### Volume per atom and density of states near the Fermi level computed for crystals of space group P2_1/m that contain silicon

Listed below are 10 crystals of space group P2_1/m that contain silicon with their volume per atom and density of states near the Fermi level, as calculated with PBEsol in VASP.

| crystal | volume per atom (Å³) | DOS within 0.2 eV of the Fermi level (states/eV per atom) |
|---|---|---|
| SiSn2Pb | 32.11 | 0.11 |
| HfTiSiGe | 16.17 | 0.38 |
| PdPt2Si | 15.76 | 0.45 |
| ZrTaSi2 | 16.06 | 0.44 |
| ZrTiSi2 | 15.99 | 0.29 |
| TiIrSi2 | 13.95 | 0.53 |
| PdIrSi2 | 14.41 | 0.24 |
| Ir2SiGe | 14.78 | 0.51 |
| Co2SiGe | 12.00 | 0.62 |
| Si3Sn | 22.93 | 0.20 |

SiSn2Pb showed the largest volume per atom in the table (32.11 Å³), while the smallest volume per atom, 12.00 Å³, was found for Co2SiGe. Crystals with a larger volume per atom tended to have a lower density of states near the Fermi level. An exception was ZrTaSi2: its volume per atom of 16.06 Å³ was larger than the 14.41 Å³ of PdIrSi2, yet its density of states near the Fermi level, 0.44 states/eV per atom, was higher than that of PdIrSi2, 0.24 states/eV per atom.